Computed defect formation energy and gap between filled and empty levels of selected point defects in crystals that contain nitrogen

For 6 point defects in crystals that contain nitrogen, the defect formation energy and gap between filled and empty levels given below were obtained from PBEsol calculations performed in Quantum ESPRESSO 7.5.

| crystal | crystal structure | defect | defect formation energy (eV) | gap between filled and empty levels (eV) |
|---|---|---|---|---|
| GaAlN2 | P3m1 | Ga interstitial, cell of 33 atoms | 9.117 | 0.00 |
| RbC2N3 | Pbcm | Rb vacancy, cell of 23 atoms | 4.708 | 0.00 |
| YSc2N3 | Pmmm | Sc-on-Y antisite, cell of 24 atoms | −0.689 | 0.00 |
| Ga2InN3 | P3m1 | In-on-Ga antisite (site 4 of 4), cell of 36 atoms | 1.078 | 0.43 |
| ScGaN2 | R-3m | Sc-on-Ga antisite, cell of 28 atoms | −3.538 | 1.13 |
| ScAlIn2N4 | C2/m | Al-on-In antisite, cell of 32 atoms | −2.449 | 1.60 |

For the majority of entries, a larger gap between filled and empty levels is accompanied by a lower defect formation energy. The tendency does not hold for the In-on-Ga antisite in Ga2InN3 relative to the Sc-on-Y antisite in YSc2N3: with 0.43 eV against 0.00 eV, the In-on-Ga antisite in Ga2InN3 has the larger gap between filled and empty levels, but its defect formation energy of 1.078 eV is higher than that of the Sc-on-Y antisite in YSc2N3, −0.689 eV.

Defect energies are for neutral defects, with atoms exchanged against the pure elements.